Films that contain copper: density of states near the Fermi level and work function

This table covers 8 films that contain copper. It shows the density of states near the Fermi level and work function of each. The values were computed with BLYP, using VASP. The geometry of each crystal was first relaxed with PBEsol.

| crystal | crystal structure | film | DOS within 0.2 eV of the Fermi level (states/eV per atom) | work function (eV) |
|---|---|---|---|---|
| CuAuSn2(010) | Imm2 | 15.7 Å | 0.443 | 4.20 |
| Cu2GeSe2S(100) | Imm2 | 11.7 Å | 0.444 | 4.92 |
| TlCu2Se2(100) | I4/mmm | 7.6 Å | 0.547 | 4.78 |
| CuO(101) | P4_2/mmc | 7.6 Å | 0.700 | 5.20 |
| CoCuAg(001) | – | 11 Å, Ag at the surface | 0.842 | 4.44 |
| CoCu2(001) | – | 11 Å, Cu at the surface | 0.896 | 4.34 |
| CoCuRu(001) | – | 11 Å, Ru at the surface | 1.039 | 4.90 |
| CoNiCu(001) | – | 11 Å, Ni at the surface | 1.161 | 4.44 |

In this table, the density of states near the Fermi level and the work function show no clear relation.